## Quasiparticle mass enhancements for a set of crystals that contain titanium

Calculations with PBEsol+DMFT in w2dynamics give the quasiparticle mass enhancements of the 7 crystals that contain titanium listed here. All structures used here had previously been relaxed with r2SCAN. DMFT describes the paramagnet at 600 K. The mean atomic mass follows from the formula alone and does not come from the calculations.

```
crystal    structure  mass enhancement  mean atomic mass (u)
Ca2Ti2O5      P4/mmm             1.258                    28
TiTa          P4/nmm             1.173                   114
TiAl3     Cu3Au type             1.129                    32
Ti2AlW        P4/mmm             1.096                    77
ZrTiN2         P-6m2             1.083                    42
Ti3W5          Im-3m             1.064                   133
TiIr3     Cu3Au type             1.015                   156
```

Of the crystals in the table, Ca2Ti2O5 has the largest quasiparticle mass enhancement at 1.258, and TiIr3 has the smallest, at 1.015. As a rule, a larger quasiparticle mass enhancement goes with a lower mean atomic mass, though the pattern is not strict. One counterexample is TiTa, whose quasiparticle mass enhancement of 1.173 is larger than that of ZrTiN2 (1.083), although its mean atomic mass, 114 u, is higher than the 42 u of ZrTiN2.